Calculated longitudinal speed of sound and lattice parameter a for crystals of space group Pm that contain phosphorus

Here you will find calculated values of the longitudinal speed of sound and lattice parameter a for 8 crystals of space group Pm that contain phosphorus. The calculations were done with PET-MAD-S 1.6+D3(BJ) in UPET.

| crystal | longitudinal speed of sound (km/s) | a (Å) |
|---|---|---|
| In3SbAsP | 4.02 | 7.543 |
| In10SbAsP8 | 4.47 | 7.289 |
| In4AsP3 | 4.54 | 6.878 |
| Ga2In2SbAsP2 | 4.54 | 6.802 |
| Al10SbAsP8 | 6.94 | 6.787 |
| Al4AsP3 | 7.20 | 6.383 |
| Ga4AsP3 | 5.61 | 6.373 |
| Al2In2SbAs2P | 4.66 | 5.953 |

The lattice parameter a ranges from 5.953 Å for Al2In2SbAs2P to 7.543 Å for In3SbAsP. In most cases, a crystal whose lattice parameter a is larger has a longitudinal speed of sound that is lower, although there are exceptions. Al10SbAsP8 and Al2In2SbAs2P go against this tendency. The lattice parameter a of Al10SbAsP8 (6.787 Å) is larger than that of Al2In2SbAs2P (5.953 Å), yet its longitudinal speed of sound (6.94 km/s) is higher than the longitudinal speed of sound of Al2In2SbAs2P (4.66 km/s). Al4AsP3 and Ga4AsP3 have nearly the same lattice parameter a (6.383 Å and 6.373 Å), but clearly different values of the longitudinal speed of sound: 7.20 km/s and 5.61 km/s. Consider Al4AsP3 6.383 Å, Ga4AsP3 6.373 Å, In4AsP3 6.878 Å. Here a single element moves down its group, yet the lattice parameter a follows no single direction. For the 3 crystals in the table that contain aluminium, the lattice parameter a averages 6.374 Å, while the remaining crystals average 6.977 Å.